Effective electron mass and band gap for crystals of space group Fmm2

For 9 crystals of space group Fmm2 I ran PBE calculations in VASP 6.6.1. The table gives the resulting effective electron mass and band gap.

```
crystal      electron mass (mₑ)  band gap (eV)
Na2SnI3Br3                 0.44           0.58
SiSnS4                     0.57           1.71
Ga2Tl2Te3Se                0.48           0.53
YScAl2In4N8                0.11           0.45
Cs2SnI3Br3                 0.35           0.58
Al2GaBN4                   0.41           2.86
K2SnI3Br3                  0.27           0.47
Rb3NaH4                    0.54           2.72
Rb2SnI3Br3                 0.30           0.50
```

Where the band gap is larger, the effective electron mass is mostly larger as well. Compare Al2GaBN4 and SiSnS4. The band gap of Al2GaBN4 is larger (2.86 eV against 1.71 eV), but its effective electron mass, 0.41 mₑ, is smaller than that of SiSnS4, 0.57 mₑ. In the series Na2SnI3Br3 0.44 mₑ, K2SnI3Br3 0.27 mₑ, Rb2SnI3Br3 0.30 mₑ, Cs2SnI3Br3 0.35 mₑ, one element steps down its group, but the effective electron mass does not move in one direction.

Some of these crystals exist only on paper. Whether all of them can be made is not something these calculations show.